The following table contains calculated lattice parameter a, density and minimum direct gap for 13 crystals with the cubic perovskite structure. The calculations were done with r2SCAN in the unnamed code.

| crystal | a (Å) | density (g/cm³) | minimum direct gap (eV) |
|---|---|---|---|
| CaSnO3 | 4.0164 | 5.3 | 3.617 |
| ZnTlF3 | 4.1208 | 7.8 | 4.501 |
| NaMgF3 | 3.8874 | 2.9 | 7.517 |
| CaHfO3 | 4.0819 | 6.5 | 4.536 |
| SrSnO3 | 4.0599 | 6.3 | 3.032 |
| RbSnI3 | 6.2252 | 4.1 | 0.468 |
| CsCaBr3 | 5.7082 | 3.7 | 5.458 |
| RbMgF3 | 4.0600 | 4.1 | 8.477 |
| CsTaO3 | 4.1101 | 8.7 | 2.268 |
| TaAgO3 | 3.9577 | 9.0 | 2.667 |
| CsMgF3 | 4.1937 | 4.8 | 7.994 |
| NaTaO3 | 3.9444 | 6.8 | 3.569 |
| BaZrSe3 | 5.2595 | 5.3 | 0.871 |

Of the crystals in the table, RbSnI3 has the largest lattice parameter a (6.2252 Å) and NaMgF3 the smallest (3.8874 Å). The lattice parameter a and the density do not appear to be related in any clear way here. ZnTlF3 and CsMgF3 have nearly the same lattice parameter a (4.1208 Å and 4.1937 Å), but clearly different densities (7.8 g/cm³ and 4.8 g/cm³).